**Indium-doped crystals: distance to the site's neighbours, substitution energy and change in volume per atom**

Listed: distance to the site's neighbours, substitution energy and change in volume per atom of 12 indium-doped crystals. All values were calculated with PET-OMAD-S in UPET 0.3.1.

| crystal | crystal structure | defect | mean distance to neighbours (Å) | substitution energy (eV) | change in volume (%) |
|---|---|---|---|---|---|
| ZnSnAs2 | P-4m2 | In-doped, cell of 32 atoms | 2.627 | 0.164 | 1.90 |
| HfTiGa4 | I-4m2 | In-doped, cell of 24 atoms | 2.878 | 0.701 | 1.84 |
| AlNi | CsCl type | In-doped, cell of 32 atoms | 2.578 | 1.430 | 1.82 |
| SiGe | Pm | In-doped, cell of 32 atoms | 2.561 | 0.711 | 1.80 |
| CaPt2 | cubic Laves | In-doped, cell of 24 atoms | 2.691 | 0.361 | 1.73 |
| SiGe7 | R3 | In-doped, cell of 32 atoms | 2.697 | 0.062 | 1.38 |
| PdIr2 | I4/mmm | In-doped, cell of 27 atoms | 2.742 | 0.062 | 1.21 |
| Ti2AlN | P6_3/mmc | In-doped, cell of 32 atoms | 2.919 | 0.373 | 1.11 |
| ZnCdHg2Te4 | I-4 | In-doped, cell of 32 atoms | 2.823 | 0.192 | 0.54 |
| CdS | rock salt | In-doped, cell of 32 atoms | 2.654 | -0.179 | 0.15 |
| Mg5Pb | P-62m | In-doped, cell of 36 atoms | 3.212 | -0.169 | 0.14 |
| La2Mg17 | P6_3/mmc | In-doped, cell of 38 atoms | 3.223 | -0.659 | -0.41 |

In-doped AlNi has the highest substitution energy (1.430 eV) and In-doped La2Mg17 the lowest substitution energy (-0.659 eV). As a rule, the change in volume per atom rises with the substitution energy in this table. An exception is In-doped SiGe: its substitution energy is higher than that of In-doped ZnSnAs2 (0.711 eV against 0.164 eV), yet its change in volume per atom is smaller (1.80 % against 1.90 %). Only neutral defects were considered, and atoms were taken as exchanged with the pure elements.